For 6 sheets that contain manganese, the table reports the maximum atomic spin moment, electron affinity and ionisation energy. These are calculated values: GPAW 26.7.0 was used with LDA throughout. The crystal structures had been relaxed with rev-vdW-DF2 before these calculations were made.

\begin{tabular}{lrrrr}
\hline
crystal & form & max. spin moment of an atom (μB) & electron affinity (eV) & ionisation energy (eV) \\
\hline
MnSnP2S6 & single layer & 4.1 & 4.715 & 5.66 \\
MnCl2 & 2 layers & 4.3 & 5.109 & 6.32 \\
MnI2 & single layer & 4.2 & 4.750 & 5.50 \\
TiMnI6 & single layer & 4.1 & 5.386 & 5.66 \\
MnH2O2 & 3 layers & 4.4 & 1.886 & 1.97 \\
MnPtS4 & single layer & 2.8 & 5.925 & 6.28 \\
\hline
\end{tabular}

MnH2O2 has the largest maximum atomic spin moment in this set, 4.4 μB, while MnPtS4 has the smallest, 2.8 μB. In most cases, a crystal whose electron affinity is larger has a maximum atomic spin moment that is smaller, although there are exceptions. Not every pair follows the trend. MnCl2, whose electron affinity is larger than that of MnSnP2S6 (5.109 eV versus 4.715 eV), has a maximum atomic spin moment of 4.3 μB, which is larger than the 4.1 μB found for MnSnP2S6.